Crystals of space group P4: computed formation energy, density and mean nearest-neighbour distance

For 12 crystals of space group P4, the formation energy, density and mean nearest-neighbour distance given here come from PBEsol calculations run in VASP. The formula alone fixes the mean atomic mass, so this column is not a computed result.

| crystal | formation energy (eV/atom) | mean atomic mass (u) | density (g/cm³) | mean nearest-neighbour distance (Å) |
|---|---|---|---|---|
| NbCrS2O10 | -1.734 | 26.4 | 3.866 | 1.58 |
| TaV2PO10 | -2.300 | 33.8 | 4.747 | 1.69 |
| TaNbV2O10 | -2.619 | 38.3 | 4.816 | 1.74 |
| CrWMo2O12 | -1.911 | 38.7 | 4.888 | 1.76 |
| TaV2SbO10 | -2.253 | 40.3 | 5.279 | 1.76 |
| TaV2BiO10 | -2.077 | 46.6 | 5.815 | 1.77 |
| CrW2MoO12 | -1.962 | 44.2 | 5.644 | 1.77 |
| CrW3O12 | -2.003 | 49.7 | 6.293 | 1.78 |
| W3SeO12 | -1.685 | 51.4 | 6.752 | 1.80 |
| NbCrTe2O10 | -1.529 | 40.0 | 5.255 | 1.82 |
| W3MoO12 | -2.156 | 52.5 | 6.443 | 1.83 |
| BaSrLa2Cu2B2O10 | -2.577 | 45.1 | 5.999 | 1.84 |

- The mean nearest-neighbour distance of BaSrLa2Cu2B2O10, 1.84 Å, is the largest mean nearest-neighbour distance listed, while that of NbCrS2O10, 1.58 Å, is the smallest mean nearest-neighbour distance.
- As a rule, though not strictly, densities and mean nearest-neighbour distances rise together in this table.
- Compare TaV2BiO10 with NbCrTe2O10: the density is 5.815 g/cm³ against 5.255 g/cm³, while the mean nearest-neighbour distance is 1.77 Å against 1.82 Å, so the mean nearest-neighbour distance of TaV2BiO10 is smaller despite its higher density.